Screening of crystals that contain sulfur by effective electron mass, band gap and effective hole mass

This table brings together the effective electron mass, band gap and effective hole mass of 14 crystals that contain sulfur. The numbers come from calculations with PBE+D3 in CP2K 2026.2. The geometries used here come from an earlier relaxation with PBEsol. Mean atomic masses are included for reference. They come from the formulas, not from the calculations.

```
crystal              electron mass (mₑ)  band gap (eV)  hole mass (mₑ)  mean atomic mass (u)
Si2SeS3 (C2)                       0.50           2.71            1.11                  38.6
RbLiS2 (P3m1)                      0.69           1.39            1.43                  39.1
Ga2S3 (R-3c)                       0.08           0.57            0.56                  47.1
MgZn4CdS6 (C2)                     0.18           2.10            0.41                  49.2
AlGaIn2S6 (R3)                     0.11           0.94            0.65                  51.9
AlGaIn2S6 (P-6m2)                  0.10           0.38            0.82                  51.9
Mg3Zn5Se4S4 (Pm)                   0.16           1.88            0.40                  52.7
Si2Se3S (C2)                       0.49           2.30            0.89                  54.2
Zn2Cd4Se3S3 (P3m1)                 0.10           0.75            0.30                  76.1
Cd5SeS4 (R3m)                      0.11           0.76            0.32                  76.9
Cd4HgS5 (P6_3mc)                   0.09           0.67            0.37                  81.1
Zn4Cd8Te4SeS7 (P1)                 0.11           0.77            0.29                  82.3
Zn4Cd8Te4Se3S5 (P1)                0.10           0.73            0.26                  86.2
Zn4Cd8Te4Se5S3 (P1)                0.09           0.72            0.24                  90.1
```

At the top of the range, the effective electron mass of RbLiS2 is largest, at 0.69 mₑ. At the bottom sits Ga2S3, with 0.08 mₑ. Crystals with a larger effective electron mass mostly have a larger band gap as well, though the trend is not strict.

Not every crystal fits, though. AlGaIn2S6 (P-6m2) has an effective electron mass of 0.10 mₑ against 0.09 mₑ for Zn4Cd8Te4Se5S3, but its band gap, at 0.38 eV, is smaller than the 0.72 eV of Zn4Cd8Te4Se5S3. Averaged over the 7 crystals that contain cadmium, the effective electron mass is 0.11 mₑ. For the others it is 0.30 mₑ. Keep in mind that these calculations say nothing about whether every crystal here can be made. Some are known only on paper.